### Calculated effective electron mass and minimum direct gap of crystals that contain lutetium

These are my r2SCAN results from VASP for 11 crystals that contain lutetium, listing the effective electron mass and minimum direct gap of each. All geometries had been relaxed with PBEsol before I ran these calculations.

\begin{tabular}{lrr}
\hline
crystal & electron mass (mₑ) & minimum direct gap (eV) \\
\hline
LaLuV2O8 (I-4m2) & 1.23 & 3.3 \\
LuYAl2O6 (P-3m1) & 0.41 & 4.8 \\
LuVO4 (I4\_1/amd) & 1.17 & 3.3 \\
LaLu2YO6 (P4/mmm) & 0.70 & 2.5 \\
LuNbSi2O8 (I-4m2) & 2.20 & 3.4 \\
LaLuO3 (P3m1) & 1.09 & 4.9 \\
LuY3Si6N8O6 (Cm) & 0.64 & 3.9 \\
Lu2AsN (P3m1) & 0.29 & 1.3 \\
LaLu3O6 (P3m1) & 1.69 & 4.5 \\
LuYAl2O6 (P4/mmm) & 0.47 & 4.2 \\
LaLuO3 (Pnma) & 2.04 & 4.8 \\
\hline
\end{tabular}

As far as I can tell, the effective electron mass doesn't follow the minimum direct gap here, in either direction. LaLuO3 (P3m1) has the largest minimum direct gap in the table at 4.9 eV, and Lu2AsN has the smallest minimum direct gap at 1.3 eV.